# Calculated minimum direct gaps of crystals that contain oxygen

This memo collects calculated minimum direct gaps for 11 crystals that contain oxygen. The calculations were run with TASK in GPAW. Before these calculations, the structures were relaxed with PBE. The mean atomic mass in the table is not a result of the calculations. It follows directly from the formula.

```
crystal	structure	minimum direct gap (eV)	mean atomic mass (u)
SnPbO3	cubic perovskite	3.6	74.8
PbTiO3	cubic perovskite	2.4	60.6
PbTiO3	Amm2	3.4	60.6
Ba2TiSnO6	P4mm	3.8	53.7
CsAlO2	Fd-3m	6.9	48.0
YClO	P4/nmm	6.7	46.8
MgZnCdO3	Imm2	2.0	41.7
BaSrTi2O6	Fm-3m	2.5	41.7
SnSiO4	Cmmm	3.5	35.1
YAlO3	P6_3/mmc	6.0	32.8
Zr2TiSiO8	I-4m2	4.5	32.2
```

There is no clear connection between the minimum direct gap and the mean atomic mass of these crystals. The minimum direct gap ranges from 2.0 eV for MgZnCdO3 to 6.9 eV for CsAlO2.

Not all of these crystals are known to be makeable. Some exist only on paper, and calculations of this kind do not settle the question.